The table lists the shear modulus, Poisson's ratio, elastic constant C33 and Debye temperature of 8 crystals of space group I-4m2 that contain sulfur, calculated with Stillinger-Weber in LAMMPS 22 Jul 2025.

```
crystal     shear modulus (GPa)  Poisson's ratio  C33 (GPa)  elastic Debye temperature (K)
Hg3TeS2                   17.86            0.356       77.5                            166
Zn5Se2S3                  27.89            0.342      109.0                            299
Hg7Se2S5                  22.44            0.341       85.2                            191
Hg5Se2S3                  21.76            0.341       82.5                            186
CdHg2S3                   29.42            0.306       97.5                            238
Cd3Hg2SeS4                31.97            0.275       95.7                            257
Cd5Se2S3                  36.92            0.237       99.0                            296
Cd3SeS2                   37.69            0.235      100.4                            302
```

No crystal in the table exceeds Hg3TeS2 in Poisson's ratio (0.356), and none falls below Cd3SeS2 (0.235). The table shows a broad inverse relation between shear modulus and Poisson's ratio: a higher shear modulus usually accompanies a lower Poisson's ratio.

Counter to this, Zn5Se2S3 combines a higher shear modulus than Hg5Se2S3 (27.89 GPa against 21.76 GPa) with a higher Poisson's ratio (0.342 against 0.341). Crystals that contain cadmium (4 in the table) average 0.263 in Poisson's ratio, against 0.345 for the others. Values of Poisson's ratio along a group: Zn5Se2S3 0.342, Cd5Se2S3 0.237, Hg5Se2S3 0.341. The steps down the group do not all change the Poisson's ratio in the same direction.